### Results: formation energy and density of states near the Fermi level of crystals of space group P-4m2 that contain nitrogen

This section reports the formation energy and density of states near the Fermi level of 11 crystals of space group P-4m2 that contain nitrogen. The values were calculated with VASP 6.6.1, using PBE. The mean atomic mass listed for each crystal is fixed by its formula rather than computed. Whether each of these crystals can be synthesised is not established by such calculations. Some are known only as hypothetical structures.

| crystal | formation energy (eV/atom) | mean atomic mass (u) | DOS within 0.2 eV of the Fermi level (states/eV per atom) |
|---|---|---|---|
| KCuWN2 | 0.1338 | 63 | 0.598 |
| RbScCuN2 | -0.4037 | 44 | 0.523 |
| Cu2NF | -0.1577 | 40 | 0.339 |
| RbInCuN2 | 0.4900 | 58 | 0.916 |
| B2SbN | 0.6527 | 39 | 0.362 |
| V3Ga2Ni3N2 | -0.4148 | 50 | 0.749 |
| RbScFeN2 | -0.4763 | 43 | 0.421 |
| AlPN2 | -0.0369 | 21 | 0.189 |
| InAsN2 | 0.5630 | 54 | 0.244 |
| V3Mn3Ga2N2 | -0.4818 | 49 | 0.861 |
| KCuMoN2 | 0.0611 | 45 | 0.584 |

When the crystals are compared in pairs, the one with the higher density of states near the Fermi level usually also has the higher mean atomic mass. Compare RbScCuN2 and InAsN2: the density of states near the Fermi level is higher for RbScCuN2 (0.523 states/eV per atom against 0.244 states/eV per atom), whereas the mean atomic mass of RbScCuN2 is lower (44 u against 54 u). This does not follow the tendency. V3Mn3Ga2N2 and KCuWN2 likewise depart from the tendency. The density of states near the Fermi level of V3Mn3Ga2N2 is higher (0.861 states/eV per atom versus 0.598 states/eV per atom), but its mean atomic mass of 49 u is lower than the 63 u obtained for KCuWN2. The densities of states near the Fermi level range from 0.189 states/eV per atom for AlPN2 to 0.916 states/eV per atom for RbInCuN2.